### Copper vacancies in crystals that contain oxygen compared by defect formation energy, outward shift of the neighbours and maximum shift of a host atom

Here we turn to 9 copper vacancies in crystals that contain oxygen. Their defect formation energy, outward shift of the neighbours and maximum shift of a host atom, as calculated with PBEsol in Quantum ESPRESSO, are listed in the table that follows.

| crystal | crystal structure | defect | defect formation energy (eV) | mean outward shift of neighbours (Å) | max. shift of a host atom (Å) |
|---|---|---|---|---|---|
| Ba2CuClO2 | R-3m | Cu vacancy, cell of 23 atoms | 1.92 | 0.3 | 0.298 |
| KCuO | I4/mmm | Cu vacancy, cell of 35 atoms | 1.23 | 0.3 | 0.281 |
| InCuO2 | P6_3/mmc | Cu vacancy, cell of 31 atoms | 1.20 | 0.1 | 0.162 |
| GaInCu2O4 | P-3m1 | Cu vacancy, cell of 31 atoms | 1.12 | 0.1 | 0.105 |
| CuCrO2 | C2/m | Cu vacancy, cell of 31 atoms | 0.62 | 0.1 | 0.096 |
| GaCuO2 | P6_3/mmc | Cu vacancy, cell of 31 atoms | 1.12 | 0.0 | 0.048 |
| ScIn2Cu3O6 | C2/m | Cu vacancy (site 1 of 2), cell of 35 atoms | 1.14 | 0.0 | 0.126 |
| Cu2O | R-3m | Cu vacancy (4-fold site), cell of 23 atoms | -0.14 | 0.0 | 0.070 |
| CuAuO | Cmme | Cu vacancy, cell of 23 atoms | 0.26 | -0.2 | 0.191 |

The maximum shift of a host atom is largest for the Cu vacancy in Ba2CuClO2, where it reaches 0.298 Å, and smallest for the Cu vacancy in GaCuO2, where it comes to 0.048 Å. The table suggests that the maximum shift of a host atom generally follows the defect formation energy: crystals whose defect formation energy is higher mostly have a maximum shift of a host atom that is larger too. Looking closely, the Cu vacancy in GaInCu2O4 and the Cu vacancy in CuAuO do not fit the pattern. The defect formation energy is 1.12 eV for the Cu vacancy in GaInCu2O4 and 0.26 eV for the Cu vacancy in CuAuO, while the maximum shift of a host atom is 0.105 Å for the Cu vacancy in GaInCu2O4 and 0.191 Å for the Cu vacancy in CuAuO, so the maximum shift of a host atom of the Cu vacancy in GaInCu2O4 is smaller.

All defects are taken to be neutral, and their energies are given for atoms exchanged with the pure elements.